Using VASP 6.6.1 with PBEsol, the maximum zone-centre phonon frequency without LO shift and volume per atom were calculated for 9 crystals of the CsCl type. The table below shows what came out.

| crystal | max. phonon at Γ, no LO shift (cm⁻¹) | volume per atom (Å³) |
|---|---|---|
| LiPt | 457.03 | 12.30 |
| CoNi | 249.59 | 10.52 |
| TiCo | 236.57 | 12.62 |
| HfOs | 156.40 | 16.68 |
| ErZn | 141.77 | 21.55 |
| YAu | 104.89 | 22.32 |
| KBr | 90.04 | 30.49 |
| TaPt | 35.00 | 16.55 |
| TlI | 32.58 | 35.36 |

Of all the crystals in the table, TlI has the largest volume per atom, at 35.36 Å³, and CoNi has the smallest volume per atom, at 10.52 Å³. There is a tendency in the table: where the maximum zone-centre phonon frequency without LO shift is higher, the volume per atom is usually smaller. It is a tendency, not a strict law, so some crystals may not follow it. ErZn does not follow this pattern. Its maximum zone-centre phonon frequency without LO shift of 141.77 cm⁻¹ is higher than the 35.00 cm⁻¹ of TaPt, yet its volume per atom, 21.55 Å³, is larger than that of TaPt (16.55 Å³).